For 10 crystals of space group P-43m I calculated transverse speed of sound and bulk modulus with PBEsol. The runs were done in Quantum ESPRESSO, and the results are in the table.

```json
[
  {"crystal": "ZnHg3Te4", "transverse speed of sound (km/s)": 1.44, "bulk modulus (GPa)": 44.39},
  {"crystal": "Hg4Te3Se", "transverse speed of sound (km/s)": 1.28, "bulk modulus (GPa)": 44.41},
  {"crystal": "BeCd3Te4", "transverse speed of sound (km/s)": 1.76, "bulk modulus (GPa)": 45.76},
  {"crystal": "Cd4SeS3", "transverse speed of sound (km/s)": 1.82, "bulk modulus (GPa)": 58.95},
  {"crystal": "Y3ScPt4Sb4", "transverse speed of sound (km/s)": 2.38, "bulk modulus (GPa)": 114.47},
  {"crystal": "InB3P4", "transverse speed of sound (km/s)": 4.55, "bulk modulus (GPa)": 124.86},
  {"crystal": "Ga3AlN4", "transverse speed of sound (km/s)": 4.46, "bulk modulus (GPa)": 191.27},
  {"crystal": "V4Co4SiGe3", "transverse speed of sound (km/s)": 3.75, "bulk modulus (GPa)": 198.91},
  {"crystal": "Nb4Fe4SbAs3", "transverse speed of sound (km/s)": 3.41, "bulk modulus (GPa)": 200.18},
  {"crystal": "TiSi3C4", "transverse speed of sound (km/s)": 5.65, "bulk modulus (GPa)": 206.22}
]
```

Transverse speed of sound ranges from 1.28 km/s for Hg4Te3Se to 5.65 km/s for TiSi3C4. As a rule, bulk modulus and transverse speed of sound go up together here: a higher bulk modulus mostly comes with a higher transverse speed of sound. Nb4Fe4SbAs3 and InB3P4 do not fit the tendency. The bulk modulus of Nb4Fe4SbAs3 is higher (200.18 GPa against 124.86 GPa), while its transverse speed of sound is lower (3.41 km/s against 4.55 km/s). 3 of the crystals contain tellurium. Their mean transverse speed of sound is 1.49 km/s, compared with 3.72 km/s for the rest.

Not all of these crystals are necessarily makeable. The calculations don't address that, and some exist only on paper.